The calculations used r2SCAN in the unnamed code and cover 8 crystals that contain barium. For each, the table gives the Poisson's ratio, density and longitudinal speed of sound.

```
crystal	structure	Poisson's ratio	density (g/cm³)	longitudinal speed of sound (km/s)
BaHfS3	cubic perovskite	0.2577	5.5	5.12
BaSrO2	P-3m1	0.2996	5.7	4.81
BaSrO2	P-6m2	0.2988	5.7	4.81
BaCaW2O8	I-4	0.3219	6.2	4.18
BaWO4	I4_1/a	0.3181	6.3	3.94
BaSrAgSbO6	I-4	0.3344	6.5	5.22
BaTi2PbO6	Fm-3m	0.2523	7.1	6.84
BaHfZn2	P4/mmm	0.2658	7.9	3.52
```

The longitudinal speed of sound does not follow the density in any clear way here. Of all crystals listed, BaHfZn2 has the highest density (7.9 g/cm³), while BaHfS3 has the lowest density (5.5 g/cm³).